Results for crystals that contain oxygen: mean nearest-neighbour distance, minimum direct gap and formation energy

The table lists the mean nearest-neighbour distance, minimum direct gap and formation energy of 12 crystals that contain oxygen, calculated with HSE06 in VASP. Of the quantities shown, the mean atomic mass is the one set by the formula alone.

| crystal | structure | mean nearest-neighbour distance (Å) | minimum direct gap (eV) | mean atomic mass (u) | formation energy (eV/atom) |
|---|---|---|---|---|---|
| Li8SiSnO8 | Amm2 | 1.843 | 5.302 | 18.4 | −2.20 |
| TiGeO4 | I-4 | 1.741 | 6.345 | 30.7 | −2.48 |
| Mg2GeSnO6 | C2/m | 1.974 | 4.279 | 33.6 | −2.06 |
| LaY2Al3O9 | Cm | 1.895 | 3.789 | 36.1 | −3.26 |
| CsNO3 | R3m | 1.634 | 5.274 | 39.0 | −1.01 |
| LiLaO2 | P6_3/mmc | 1.942 | 4.767 | 44.5 | −2.87 |
| BaNbNO2 | P4mm | 2.089 | 3.258 | 55.2 | −2.41 |
| VAuO3 | R-3 | 1.862 | 1.575 | 59.2 | −1.41 |
| SrTaNO2 | P4mm | 2.080 | 2.719 | 62.9 | −2.49 |
| LaLuO3 | Pnma | 2.242 | 6.399 | 72.4 | −3.66 |
| ScTaPb2O6 | Fm-3m | 2.169 | 3.668 | 73.6 | −2.44 |
| LaAlAu2O4 | C2/m | 1.997 | 2.522 | 78.0 | −1.96 |

Crystals with a higher mean atomic mass mostly have a larger mean nearest-neighbour distance as well. Compare VAuO3 with Mg2GeSnO6: the mean atomic mass is 59.2 u against 33.6 u, while the mean nearest-neighbour distance is 1.862 Å against 1.974 Å, so VAuO3 has the smaller mean nearest-neighbour distance despite the higher mean atomic mass. LaLuO3 has the largest mean nearest-neighbour distance, 2.242 Å, while CsNO3 has the smallest, 1.634 Å. Such calculations leave open whether all of these crystals can be made. A few exist only on paper.